Table of Young's modulus and Debye temperature, calculated with SevenNet-l3i5 in SevenNet 0.13.0, covering 14 crystals of space group P4/mmm.

| crystal | Young's modulus (GPa) | elastic Debye temperature (K) |
|---|---|---|
| NaAgSe | 26 | 164.2 |
| Pt2SeS | 85 | 208.3 |
| NiPt2Sn | 139 | 246.1 |
| Ni5Pd2Pt | 167 | 334.2 |
| ZrAl6W | 118 | 369.1 |
| Co5Pd | 177 | 391.8 |
| Nb4TlO5F | 155 | 396.4 |
| Ba2HfPbO6 | 192 | 409.4 |
| CaSn2PbO6 | 198 | 460.5 |
| LaGa2BiO6 | 220 | 469.9 |
| Ba2ScSbO6 | 204 | 497.8 |
| Ba2TiRuO6 | 210 | 497.9 |
| Mn2CrGaN | 236 | 522.9 |
| NbCrCN | 309 | 632.9 |

NbCrCN has the highest Young's modulus, at 309 GPa. NaAgSe has the lowest, at 26 GPa. There is a general tendency here for a higher Debye temperature to go with a higher Young's modulus. The trend fails for ZrAl6W and NiPt2Sn. Although the Debye temperature of ZrAl6W is higher (369.1 K, against 246.1 K), its Young's modulus is lower, at 118 GPa against 139 GPa.